### Formation energy and band gap across crystals of space group P2_1/m that contain oxygen

We calculate the formation energy and band gap of 6 crystals of space group P2_1/m that contain oxygen with r2SCAN, using VASP 6.6.1, and collect the results in the table below. The mean atomic mass follows from the formula alone and is not a result of the calculations.

| crystal | formation energy (eV/atom) | mean atomic mass (u) | band gap (eV) |
|---|---|---|---|
| LuYO3 | −3.94 | 62.37 | 4.83 |
| TaNbO5 | −3.02 | 50.55 | 2.62 |
| YHO2 | −2.91 | 30.48 | 4.73 |
| LaHO2 | −2.83 | 42.98 | 4.39 |
| MgCuO2 | −1.80 | 29.96 | 0.00 |
| ZnPbO2 | −1.32 | 76.14 | 2.25 |

Of all crystals listed, LuYO3 shows the largest band gap, at 4.83 eV, while MgCuO2 shows the smallest, at 0.00 eV. A larger band gap largely goes together with a lower formation energy, though not for every pair of crystals. YHO2 departs from this trend: its band gap is larger than that of TaNbO5 (4.73 eV against 2.62 eV), yet its formation energy is higher (−2.91 eV/atom against −3.02 eV/atom).